## Crystals that contain hafnium: effective electron mass, effective hole mass and minimum direct gap

This table holds the effective electron mass, effective hole mass and minimum direct gap of 6 crystals that contain hafnium. The numbers come from PBE calculations run in FLEUR MaX-R8.1. We did not relax the structures with the same method. The relaxation was done before, with PBEsol.

```
crystal       structure  electron mass (mₑ)  hole mass (mₑ)  minimum direct gap (eV)
HfPtGe     half-Heusler                 1.0            0.32                    1.336
HfTiO4             R-3m                 1.0            0.64                    1.847
HfO2           fluorite                 0.8            0.72                    3.847
HfO2             rutile                 0.7            2.49                    4.000
HfSi2SnO8          Pmmm                 0.3            2.07                    1.984
HfSiC2             P3m1                 0.3            0.91                    1.347
```

The minimum direct gap spans from 1.336 eV for HfPtGe to 4.000 eV for HfO2 (rutile). Crystals with a larger minimum direct gap tend to have a larger effective hole mass as well. Take HfTiO4 and HfSiC2. The minimum direct gap of HfTiO4 is larger (1.847 eV vs. 1.347 eV), but its effective hole mass is smaller (0.64 mₑ vs. 0.91 mₑ). This goes against the trend.